# Sheets that contain arsenic: mean nearest-neighbour distance and layer spacing

We calculate the mean nearest-neighbour distance and layer spacing of 15 sheets that contain arsenic with PBE+D3(BJ), using the unnamed code, and collect the results below.

| crystal | form | mean nearest-neighbour distance (Å) | layer spacing (Å) |
|---|---|---|---|
| LuTlAsCl | 4 layers | 2.82 | 8.117 |
| As2Te3 | 4 layers | 2.74 | 7.002 |
| In2Bi2As3Br3 | 3 layers | 2.74 | 9.872 |
| CaAsTe3 | 3 layers | 2.69 | 7.158 |
| Hg2AsI | 3 layers | 2.69 | 7.646 |
| TaAsBr | 4 layers | 2.60 | 6.310 |
| TaAsCl | 2 layers | 2.59 | 6.959 |
| As2Se3 | 4 layers | 2.53 | 6.606 |
| Hg3AsSe3SI | 3 layers | 2.53 | 4.863 |
| TiAsCl | 2 layers | 2.50 | 5.950 |
| As4P3I3 | 4 layers | 2.46 | 7.152 |
| GeAsSe | 2 layers | 2.41 | 5.819 |
| SiGe5AsP5 | 3 layers | 2.35 | 6.175 |
| AsPS3 | 4 layers | 2.17 | 4.716 |
| As2O3 | 2 layers | 1.81 | 6.465 |

In2Bi2As3Br3 tops the table in layer spacing with 9.872 Å. AsPS3 sits at the bottom with 4.716 Å. In general, where the mean nearest-neighbour distance is larger, the layer spacing is larger too. TaAsBr and As4P3I3 go the other way. TaAsBr has the larger mean nearest-neighbour distance, 2.60 Å against 2.46 Å, and still its layer spacing is smaller, 6.310 Å against 7.152 Å.